**Table: formation energy, density and volume per atom of crystals of space group P2 that contain oxygen**

Below: formation energy, density and volume per atom for 7 crystals of space group P2 that contain oxygen, as calculated with SevenNet-0+D3(BJ) in SevenNet 0.13.0.

```
crystal    formation energy (eV/atom)  density (g/cm³)  volume per atom (Å³)
TaNbBi2O8                     −2.2232             8.40                13.513
SiGe3O8                       −1.9630             5.80                 8.923
Zr2HfTiO8                     −3.3433             5.40                13.754
HfSiO4                        −3.0832             4.55                16.472
SiGeO4                        −2.2689             3.46                13.163
ZrSiO4                        −2.9629             2.98                17.005
TiSiO4                        −2.9133             2.45                15.799
```

ZrSiO4 came out with the largest volume per atom (17.005 Å³), while SiGe3O8 had the smallest volume per atom (8.923 Å³). A higher formation energy tended to go with a smaller volume per atom in this table. One case ran the other way: ZrSiO4, with the higher formation energy (−2.9629 eV/atom against −3.3433 eV/atom for Zr2HfTiO8), had a volume per atom of 17.005 Å³, larger than the 13.754 Å³ of Zr2HfTiO8. The volume per atom did not follow a single direction down the group: TiSiO4 15.799 Å³, ZrSiO4 17.005 Å³, HfSiO4 16.472 Å³.